## Band gaps of crystals that contain sodium

Values of band gaps for 9 crystals that contain sodium are given below. They were calculated with VASP at the mBJ level. Before these calculations, all structures had been relaxed with PBEsol. The mean atomic mass needs no calculation. It is fixed by the formula.

| crystal | band gap (eV) | mean atomic mass (u) |
|---|---|---|
| Na2CO3 (C2/m) | 7.43 | 17.66 |
| Na4GeO4 (P-1) | 6.44 | 25.40 |
| NaLi2Co3O6 (C2/m) | 3.88 | 25.81 |
| NaCrO2 (C2/m) | 3.56 | 26.75 |
| NaRhO2 (R-3m) | 2.77 | 39.47 |
| NaAgH2O2 (Pma2) | 2.73 | 27.48 |
| Na3AgO3 (P4_2/mnm) | 2.63 | 32.12 |
| Na6BiP (R-3m) | 1.18 | 47.24 |
| NaHgSb (P6_3/mmc) | 0.00 | 115.11 |

The largest band gap is found for Na2CO3, with 7.43 eV. The smallest is found for NaHgSb, with 0.00 eV. A higher mean atomic mass tends to go with a smaller band gap. This is a tendency, not a strict rule. An exception: NaRhO2 has a higher mean atomic mass than NaAgH2O2 (39.47 u against 27.48 u), yet its band gap of 2.77 eV is larger than the 2.73 eV of NaAgH2O2.